### Table of work function and density of states near the Fermi level across films with (010) faces

This memo covers 14 films with (010) faces. Their work function and density of states near the Fermi level come from LDA calculations run in GPAW and are given in the table that follows. Structural relaxation was done separately, with PBE, ahead of the calculations reported here.

```
crystal        crystal structure                     film  work function (eV)  DOS within 0.2 eV of the Fermi level (states/eV per atom)
AlMo3(010)                  Immm                    8.8 Å                4.97                                                      0.904
CrAs(010)                      –   7 Å, As at the surface                4.99                                                      0.820
Cr2AsP(010)                    –    7 Å, P at the surface                4.83                                                      0.817
Cr2SbAs(010)                   –   7 Å, Sb at the surface                4.98                                                      0.798
TiAlRe2(010)                   –   9 Å, Al at the surface                4.82                                                      0.752
TaVH(010)                   Fdd2                    9.1 Å                4.67                                                      0.690
HfTiSi2(010)              Pmc2_1                   15.4 Å                4.16                                                      0.631
ScMnAu4(010)                C2/m                    3.6 Å                4.56                                                      0.523
TiIrO4(010)                 Cmmm                    9.8 Å                6.32                                                      0.517
W3Si5Ge(010)                Fmm2                   13.8 Å                4.62                                                      0.491
Nb3CN2(010)                 Immm                    8.8 Å                3.83                                                      0.476
Cu3AuSn4(010)               C2/m                    8.5 Å                4.58                                                      0.456
RhSi(010)                 P2_1/c                    4.6 Å                5.04                                                      0.444
NiGe(010)                      –  10 Å, Ni at the surface                4.87                                                      0.409
```

Knowing the density of states near the Fermi level of a crystal in this set does not tell you much about its work function. Of the crystals listed, TiIrO4(010) has the largest work function (6.32 eV) and Nb3CN2(010) has the smallest work function (3.83 eV). Compare ScMnAu4(010) (density of states near the Fermi level 0.523 states/eV per atom) with TiIrO4(010) (density of states near the Fermi level 0.517 states/eV per atom). The density of states near the Fermi level is nearly the same, yet the work function is 4.56 eV in one case and 6.32 eV in the other.